Table of maximum zone-centre phonon frequency without LO shift, minimum optical phonon frequency and Debye temperature for crystals of space group Pm that contain nitrogen

The table below gives the maximum zone-centre phonon frequency without LO shift, minimum optical phonon frequency and Debye temperature of 8 crystals of space group Pm that contain nitrogen, as calculated with PET-OMAD-S in UPET 0.3.1. Unlike the other columns, the mean atomic mass follows from the formula and not from the calculations.

\begin{tabular}{lrrrr}
\hline
crystal & max. phonon at Γ, no LO shift (cm⁻¹) & mean atomic mass (u) & min. optical phonon at Γ (cm⁻¹) & elastic Debye temperature (K) \\
\hline
Hf2GeN4 & 874 & 69 & -180 & 264.7 \\
GaIn3As3N & 473 & 82 & 38 & 264.8 \\
Al2Ga2P3N & 569 & 38 & 81 & 472.9 \\
Hf6CN3 & 615 & 112 & 88 & 392.4 \\
HfTiSi4N8 & 1036 & 32 & 99 & 584.5 \\
ZnAl2SnN4 & 721 & 37 & 107 & 588.1 \\
Sc4AlGa3N8 & 708 & 33 & 113 & 454.9 \\
Ga7BN8 & 774 & 38 & 138 & 656.9 \\
\hline
\end{tabular}

A tendency can be seen for the Debye temperature to be higher where the minimum optical phonon frequency is higher. Against this tendency, Sc4AlGa3N8 has a higher minimum optical phonon frequency than HfTiSi4N8 (113 cm⁻¹ against 99 cm⁻¹) and still a lower Debye temperature (454.9 K against 584.5 K). Of all crystals listed, Ga7BN8 has the highest Debye temperature, at 656.9 K, and Hf2GeN4 the lowest, at 264.7 K.

In the phonon table, imaginary frequencies have been written as negative values. When one of these is found, the structure cannot be regarded as stable in its present form. Whether all of these crystals can actually be made is not shown by such calculations, and some exist only on paper.